For 8 crystals of four elements, the table shows the net spin moments per atom. These were obtained from r2SCAN calculations in VASP 6.6.1. Before these calculations, the structures were relaxed with PBEsol. The mean atomic mass is not a result of the calculations. It follows from the formula.

```
crystal       structure  net moment per atom (μB)  mean atomic mass (u)
Ti2MoSnO8          Immm                      0.17                    37
FeNiW2O8             P2                      0.50                    51
Mn3Co2Ni4Pt3       P2/m                      1.56                    92
FeCoNiPt             Pm                      1.46                    92
LiFePO4            Fdd2                      0.57                    23
NaMnFeAs2          Cmme                      0.81                    57
LiCoPO4             I-4                      0.43                    23
FeH4Cl2O2          C2/m                      0.44                    18
```

Most crystals with a higher mean atomic mass also have a larger net spin moment per atom. The rule is not strict. Compare Ti2MoSnO8 with FeH4Cl2O2. The mean atomic mass is higher for Ti2MoSnO8 (37 u) than for FeH4Cl2O2 (18 u). Still, the net spin moment per atom of Ti2MoSnO8 is smaller, at 0.17 μB against 0.44 μB.